### Calculated values of formation energy, lattice parameter c and density for crystals of space group R3m that contain chlorine

Calculations with PBE in CP2K 2026.2 gave the formation energy, lattice parameter c and density of 9 crystals of space group R3m that contain chlorine, which are listed in the table.

```
crystal,formation energy (eV/atom),c (Å),density (g/cm³)
CsRbICl,-1.81,25.549,3.25
CsKICl,-1.80,25.060,3.05
CsLiICl,-1.59,23.758,3.49
Cs2PtBr3Cl3,-1.28,18.814,4.16
CsRbPtBr3Cl3,-1.26,18.656,4.10
Rb2PtBr3Cl3,-1.24,18.149,4.06
LiCuBrCl,-1.08,19.303,3.43
Hg2BiCl,-0.14,21.491,6.95
Au2PCl,0.01,22.966,8.27
```

The density mostly rose with the formation energy across the table. LiCuBrCl and Cs2PtBr3Cl3 went against this tendency. LiCuBrCl had the higher formation energy (-1.08 eV/atom against -1.28 eV/atom), yet its density (3.43 g/cm³) was lower than that of Cs2PtBr3Cl3 (4.16 g/cm³). The formation energy was highest for Au2PCl, with 0.01 eV/atom, and lowest for CsRbICl, with -1.81 eV/atom.